## Elastic constant C13, product of resistivity and mean free path and elastic constant C12 in a set of crystals of space group P6/mmm

The table below gives the elastic constant C13, product of resistivity and mean free path and elastic constant C12 of 10 crystals of space group P6/mmm, calculated with PBEsol in VASP.

```
crystal   C13 (GPa)  resistivity × mean free path (×10⁻¹⁶ Ω m²)  C12 (GPa)
ScC2         161.99                                       7.005        137
ScP2          50.67                                       7.682        135
In2Ni3Au      69.31                                       9.963        125
SrCu5         76.25                                      10.009         67
LiPt5        135.23                                      10.314        122
LaCu5         91.16                                      10.426         83
LaAg3B2      106.34                                      10.565         89
In2Ni3Sn      63.94                                      11.539        113
LaHg2         44.04                                      11.985         54
SrGa2Pt3     105.59                                      15.479         75
```

As a rule, the elastic constant C12 is lower where the product of resistivity and mean free path is larger, though the trend is not strict. For In2Ni3Sn and SrCu5, the relation is reversed. The product of resistivity and mean free path of In2Ni3Sn is larger (11.539 ×10⁻¹⁶ Ω m² against 10.009 ×10⁻¹⁶ Ω m²), but its elastic constant C12 is higher (113 GPa against 67 GPa). The product of resistivity and mean free path is largest for SrGa2Pt3 and smallest for ScC2, with values of 15.479 ×10⁻¹⁶ Ω m² and 7.005 ×10⁻¹⁶ Ω m².